The following values of mean nearest-neighbour distance and density were calculated for 11 crystals of the CsCl type that contain iridium with r2SCAN, using GPAW. The mean atomic mass is derived from the formula of each crystal and is not a calculated quantity.

```
crystal  mean nearest-neighbour distance (Å)  mean atomic mass (u)  density (g/cm³)
AuIr                                   2.756                   195           20.061
HfIr                                   2.833                   185           17.580
IrPb                                   2.912                   200           17.441
LuIr                                   2.891                   184           16.390
ZnIr                                   2.603                   129           15.744
GaIr                                   2.624                   131           15.643
IrSi                                   2.586                   110           13.747
AlIr                                   2.597                   110           13.498
ZrIr                                   2.853                   142           13.158
ScIr                                   2.785                   119           11.839
YIr                                    2.958                   141           11.719
```

- Crystals with a higher mean atomic mass tend to have a larger mean nearest-neighbour distance.
- The tendency does not hold for AuIr and YIr. Although AuIr has the higher mean atomic mass, 195 u compared with 141 u, its mean nearest-neighbour distance of 2.756 Å is smaller than the 2.958 Å of YIr.
- The largest mean nearest-neighbour distance in the table belongs to YIr, at 2.958 Å. The smallest mean nearest-neighbour distance belongs to IrSi, at 2.586 Å.